## Point defects in crystals that contain oxygen: defect formation energy and maximum shift of a host atom

The table below lists the defect formation energy and maximum shift of a host atom of 16 point defects in crystals that contain oxygen, calculated with SevenNet-l3i5 in SevenNet.

| crystal | crystal structure | defect | defect formation energy (eV) | max. shift of a host atom (Å) |
|---|---|---|---|---|
| MgZn4Cd3O8 | P3m1 | Zn interstitial, cell of 33 atoms | 1.77 | 1.6 |
| ZrHf3O8 | I-42m | Zr-on-Hf antisite (site 2 of 2), cell of 24 atoms | 0.61 | 0.0 |
| TaNO | P2_1/c | O interstitial, cell of 25 atoms | 1.48 | 0.3 |
| HfGeSn2O8 | Imm2 | O vacancy (site 2 of 4), cell of 35 atoms | 4.34 | 0.4 |
| Hf2TiSnO8 | Immm | O vacancy (next to 1 Hf, 1 Sn and 1 Ti), cell of 23 atoms | 3.90 | 0.8 |
| BaNaZrNbO6 | F-43m | O interstitial, cell of 31 atoms | 2.96 | 0.7 |
| Al2Ga2GeO8 | C2/m | O vacancy (next to 1 Al and 2 Ga), cell of 38 atoms | 4.18 | 0.3 |
| Sn3PbO8 | Cmmm | O vacancy (site 1 of 3), cell of 23 atoms | 2.31 | 0.5 |
| MgZn5O6 | R3 | Zn vacancy (site 3 of 3), cell of 23 atoms | 5.32 | 0.6 |
| AlGaO3 | Cm | O vacancy (site 3 of 6), cell of 29 atoms | 3.87 | 0.3 |
| La2CuO4 | Cmce | La vacancy, cell of 27 atoms | 8.38 | 0.6 |
| Si3SnO8 | Cmmm | Si vacancy (site 2 of 2), cell of 23 atoms | 12.80 | 0.2 |
| YTaO4 | P2/c | O vacancy (4-fold site), cell of 23 atoms | 6.32 | 0.2 |
| In2SiGeO7 | Cm | H interstitial, cell of 34 atoms | 0.04 | 0.9 |
| TiSi2O6 | C222 | Si vacancy, cell of 35 atoms | 13.23 | 1.2 |
| CeO2 | fluorite | O vacancy, cell of 23 atoms | -1.98 | 0.2 |

Sorting by the maximum shift of a host atom does not put the defect formation energy in any recognisable order here. The mean defect formation energy is 8.69 eV among the 3 crystals that contain silicon and 3.34 eV among all others.

For the defect energies, the defects are taken as neutral and the atoms are exchanged with the pure elements.